The data cover 13 crystals of four elements. Their mean nearest-neighbour distance, band gap and effective electron mass were computed in the unnamed plane-wave code at the r2SCAN level.

| crystal | mean nearest-neighbour distance (Å) | band gap (eV) | electron mass (mₑ) |
|---|---|---|---|
| Li4HfCO6 (C2) | 1.6888 | 5.03 | 1.56 |
| Li2InBS4 (I-4) | 2.1366 | 3.51 | 0.44 |
| ZrSnPb2O6 (Fm-3m) | 2.2183 | 3.03 | 0.30 |
| K2GaInS4 (I-4) | 2.5250 | 2.74 | 0.37 |
| Ba3Ti2SnO9 (Cmmm) | 2.1544 | 2.68 | 2.18 |
| ZnAlPSe (R3m) | 2.3709 | 2.49 | 0.36 |
| Si3GeSn2N8 (Pm) | 1.7851 | 2.48 | 0.34 |
| ScVPb2O6 (Amm2) | 1.9491 | 2.32 | 1.53 |
| Mg2AlAgTe4 (I-42m) | 2.6952 | 2.31 | 0.17 |
| Al2AgAuS4 (I-4) | 2.3306 | 1.82 | 0.22 |
| MgZnCd2Te4 (Pm) | 2.7353 | 1.58 | 0.13 |
| LaGa2Ag3O6 (C2/m) | 2.0671 | 1.40 | 0.40 |
| Zn5HgSe2S4 (P3m1) | 2.3636 | 1.32 | 0.16 |

A larger effective electron mass tends to go with a smaller mean nearest-neighbour distance. The rule does not hold for every pair. Ba3Ti2SnO9 and Si3GeSn2N8 go against this tendency. Ba3Ti2SnO9 has the larger effective electron mass of the two (2.18 mₑ against 0.34 mₑ). Yet its mean nearest-neighbour distance is larger (2.1544 Å against 1.7851 Å). K2GaInS4 and ZrSnPb2O6 form one more exception. With 0.37 mₑ, K2GaInS4 has a larger effective electron mass than ZrSnPb2O6 with 0.30 mₑ. Even so, K2GaInS4 has a larger mean nearest-neighbour distance, at 2.5250 Å against 2.2183 Å. Among these crystals, the mean nearest-neighbour distance is largest for MgZnCd2Te4 (2.7353 Å). It is smallest for Li4HfCO6 (1.6888 Å).